Below are 9 films that contain selenium with their electron affinity, mean nearest-neighbour distance and minimum direct gap. All values were calculated in SIESTA 5.4.2 at the PBE+D3 level.

```
crystal	crystal structure	film	electron affinity (eV)	mean nearest-neighbour distance (Å)	minimum direct gap (eV)
Zn5Se3O2(110)	–	10 Å, O at the surface	4.45	2.198	0.6
Cd4SeS3(010)	Cm	8.5 Å	4.03	2.524	2.0
CdHgSeS(11-20)	R3m	4.2 Å	3.94	2.543	1.8
Zn5Se3S2(110)	–	10 Å, S at the surface	3.78	2.381	1.9
Zn3Te2Se(10-10)	–	11 Å, Se at the surface	3.60	2.536	1.8
ZnCdTeSe(11-20)	R3m	4.3 Å	3.35	2.546	2.2
MgZnSe2(11-20)	R3m	6.2 Å	3.25	2.480	2.4
ZnSe(110)	zinc blende	4.0 Å	3.24	2.432	2.7
MgZn3CdSe5(11-20)	R3m	4.1 Å	3.24	2.461	2.7
```

Where the minimum direct gap is larger, the electron affinity tends to be smaller. Compare Cd4SeS3(010) with Zn3Te2Se(10-10): Cd4SeS3(010) has the larger minimum direct gap (2.0 eV against 1.8 eV) but the larger electron affinity (4.03 eV against 3.60 eV).